This table collects mean nearest-neighbour distance and density for 16 crystals that contain iodine, each calculated with SevenNet-l3i5 in SevenNet.

```
crystal            mean nearest-neighbour distance (Å)  density (g/cm³)
SnH5CI3N2 (Amm2)                                  1.71            3.445
Cs2RbI3 (I4/mmm)                                  3.81            3.496
Cs2SnI3Cl3 (R3m)                                  2.95            3.779
Cs2HfI3Cl3 (R3m)                                  2.94            4.020
Cs3IO (P6_3/mmc)                                  3.11            4.215
RbIO3 (R3m)                                       2.09            4.354
AlGaI6O18 (P3)                                    1.85            4.838
AlGaAg2As2I2 (C2)                                 2.53            5.036
Cu2ICl (Pmc2_1)                                   2.43            5.048
CsPbIF2 (P4/mmm)                                  2.88            5.076
Cs2Au2I5Br (Fmm2)                                 2.94            5.309
LiCuI2 (P4/mmm)                                   2.91            5.365
ScCu2IN2 (I-4m2)                                  2.17            6.212
Zr2Fe2AsI (R3m)                                   2.50            7.411
DyBi2IO4 (P4/mmm)                                 2.46            8.447
Bi4PIO4 (C2/m)                                    2.43            8.583
```

The largest mean nearest-neighbour distance in the table belongs to Cs2RbI3, at 3.81 Å, and the smallest to SnH5CI3N2, at 1.71 Å. In this table, density and mean nearest-neighbour distance show no clear relation. SnH5CI3N2 and Cs2RbI3 match closely in density (3.445 g/cm³, 3.496 g/cm³) and still differ clearly in mean nearest-neighbour distance (1.71 Å, 3.81 Å).